The table below lists the substitution energy and maximum atomic spin moment of 14 point defects in crystals that contain molybdenum. All values were calculated with PBE+D3(BJ) in VASP.

| crystal | crystal structure | defect | substitution energy (eV) | max. spin moment of an atom (μB) |
|---|---|---|---|---|
| VW2MoS8 | Pmm2 | Al-doped, cell of 24 atoms | 2.35 | 0.32 |
| VMoSe2S2 | P3m1 | Br-doped, cell of 24 atoms | 0.54 | 0.57 |
| WMoSeS3 | P3m1 | Sb-doped, cell of 24 atoms | 5.38 | 0.21 |
| WMoSe2S2 | P-6m2 | Fe-doped, cell of 24 atoms | 2.83 | 1.85 |
| WMoSe4 | P-6m2 | Fe-doped, cell of 24 atoms | 2.27 | 1.92 |
| MoSe2 | P6_3/mmc | Fe-doped, cell of 24 atoms | 2.26 | 1.91 |
| W3MoS8 | Imm2 | Fe-doped, cell of 48 atoms | 3.04 | 1.16 |
| Mo2SeS3 | P-6m2 | Fe-doped, cell of 36 atoms | 2.53 | 1.32 |
| MoS2 | P6_3/mmc | Fe-doped, +0.75% biaxial strain in the (0001) plane, cell of 24 atoms | 2.84 | 1.78 |
| VMoSeS3 | P3m1 | Sc-doped, cell of 24 atoms | −0.18 | 0.00 |
| WMoS4 | P-3m1 | Bi-doped, cell of 48 atoms | 6.64 | 0.19 |
| NbMoSe2S2 | P-6m2 | Fe-doped, cell of 24 atoms | 1.91 | 1.10 |
| VMoS4 | P-6m2 | Nb-doped, cell of 24 atoms | −0.35 | 0.74 |
| TiMoTe2S2 | P-6m2 | Sb-doped, cell of 24 atoms | 0.88 | 0.21 |

The largest maximum atomic spin moment in the table belongs to Fe-doped WMoSe4, at 1.92 μB. At the other end, Sc-doped VMoSeS3 has the smallest maximum atomic spin moment, at 0.00 μB. Within this table, the maximum atomic spin moment and the substitution energy look unrelated. Defect energies are given for neutral defects, with atoms exchanged with the pure elements.